Here we turn to 17 copper-doped crystals that contain oxygen. Their substitution energy, maximum atomic spin moment and gap between filled and empty levels, as listed in the table, come from calculations with r2SCAN performed in VASP 6.6.1.

```
crystal     crystal structure                      defect  substitution energy (eV)  max. spin moment of an atom (μB)  gap between filled and empty levels (eV)
LaAlO3                   R-3c  Cu-doped, cell of 70 atoms                     7.462                             0.991                                       1.5
MgTi2O5                  Cmcm  Cu-doped, cell of 48 atoms                     5.321                             0.679                                       1.2
MgZnCdO3               P2_1/m  Cu-doped, cell of 24 atoms                     1.271                             0.615                                       1.0
TiZnO3                    R3c  Cu-doped, cell of 40 atoms                     2.148                             0.660                                       0.9
MgBe3O4                 I-42m  Cu-doped, cell of 64 atoms                     4.905                             0.668                                       0.8
Mg3ZnO4                 Pm-3m  Cu-doped, cell of 32 atoms                     5.078                             0.673                                       0.8
MgMoO4                   C2/m  Cu-doped, cell of 24 atoms                     5.378                             0.709                                       0.8
MgZn5O6                    Cm  Cu-doped, cell of 36 atoms                     2.595                             0.668                                       0.5
MgZn3O4                  P3m1  Cu-doped, cell of 32 atoms                     5.104                             0.683                                       0.4
BaNiO2                   Cmcm  Cu-doped, cell of 32 atoms                     0.814                             0.528                                       0.4
MgZnGeO4                 Imma  Cu-doped, cell of 28 atoms                     2.110                             0.686                                       0.3
Mg3Zn2CdO6               P31m  Cu-doped, cell of 36 atoms                     2.715                             0.639                                       0.0
SrTiO3       cubic perovskite  Cu-doped, cell of 35 atoms                    10.206                             0.984                                       0.0
HfSiO4               I4_1/amd  Cu-doped, cell of 48 atoms                    14.002                             0.992                                       0.0
GeO2                     Pbcn  Cu-doped, cell of 24 atoms                     5.514                             0.639                                       0.0
MgZn2O3                  P3m1  Cu-doped, cell of 24 atoms                     2.617                             0.616                                       0.0
Mg2ZnO3                 P-3m1  Cu-doped, cell of 48 atoms                     5.040                             0.599                                       0.0
```

Where the maximum atomic spin moment is larger, the substitution energy is usually higher too. Counter to this trend, the maximum atomic spin moment of Cu-doped MgZnGeO4 (0.686 μB) is larger than that of Cu-doped GeO2 (0.639 μB), and yet the substitution energy of Cu-doped MgZnGeO4 (2.110 eV) is lower than that of Cu-doped GeO2 (5.514 eV). The defects are neutral, and their energies refer to atoms exchanged with the pure elements.